The following table summarizes calculated mean nearest-neighbour distance, Fermi velocity, c-axis product of resistivity and mean free path and basal-plane Drude plasma energy for 7 crystals that contain zirconium. The calculations employed r2SCAN as implemented in the unnamed code.

| crystal | mean nearest-neighbour distance (Å) | mean Fermi velocity (×10⁵ m/s) | c-axis product of resistivity and mean free path (×10⁻¹⁶ Ω m²) | basal-plane Drude plasma energy (eV) |
|---|---|---|---|---|
| Zr3Sn (I4/mmm) | 3.075 | 3.52 | 17.65 | 4.1 |
| Zr2TiIn (P4/mmm) | 3.044 | 2.96 | 16.33 | 4.4 |
| ZrAs (NiAs type) | 2.758 | 4.64 | 10.76 | 3.3 |
| Zr2AlN (R-3m) | 2.448 | 4.94 | 15.86 | 4.1 |
| ZrTiCN (R3m) | 2.212 | 6.77 | 9.50 | 6.1 |
| ZrC2 (P6/mmm) | 2.067 | 8.63 | 9.73 | 8.8 |
| ZrH (P4_2/mmc) | 2.045 | 3.45 | 8.75 | 3.2 |

The c-axis product of resistivity and mean free path ranges from 8.75 ×10⁻¹⁶ Ω m² for ZrH to 17.65 ×10⁻¹⁶ Ω m² for Zr3Sn. A larger mean nearest-neighbour distance is, for the most part, accompanied by a larger c-axis product of resistivity and mean free path. This tendency is not without exceptions. Although ZrAs has the larger mean nearest-neighbour distance (2.758 Å against 2.448 Å for Zr2AlN), its c-axis product of resistivity and mean free path of 10.76 ×10⁻¹⁶ Ω m² is smaller than that of Zr2AlN, 15.86 ×10⁻¹⁶ Ω m².